Point defects in crystals that contain arsenic: maximum atomic spin moment and gap between filled and empty levels

For 6 point defects in crystals that contain arsenic, we calculated the maximum atomic spin moment and gap between filled and empty levels. The calculations used r2SCAN and were carried out in VASP. The atomic positions and cells come from an earlier relaxation with PBEsol.

```
crystal,crystal structure,defect,max. spin moment of an atom (μB),gap between filled and empty levels (eV)
OsAs2,Pnnm,"Co-doped, +0.5% biaxial strain in the (010) plane, cell of 24 atoms",0.9,0.5
Mg3AsP,Pmm2,"Mg vacancy (site 1 of 3), cell of 29 atoms",0.2,0.0
Al2In3AsP4,Cm,"Pb-doped, cell of 30 atoms",0.1,0.1
FeAs2,Pnnm,"Ar interstitial, cell of 25 atoms",0.8,0.1
Al2AsP,R3m,"H interstitial, cell of 29 atoms",0.1,0.0
Li6SbAs,R-3m,"Sb vacancy, cell of 31 atoms",0.0,0.0
```

In most cases, the crystals with the larger maximum atomic spin moment also show the larger gap between filled and empty levels. The Mg vacancy in Mg3AsP and Pb-doped Al2In3AsP4 go against this tendency. The Mg vacancy in Mg3AsP has the larger maximum atomic spin moment, 0.2 μB against 0.1 μB. Yet its gap between filled and empty levels is smaller, 0.0 eV against 0.1 eV. On average, the maximum atomic spin moment is 0.1 μB for the 3 crystals that contain phosphorus. For the rest, it is 0.6 μB. The maximum atomic spin moment spans a range from 0.0 μB for the Sb vacancy in Li6SbAs to 0.9 μB for Co-doped OsAs2.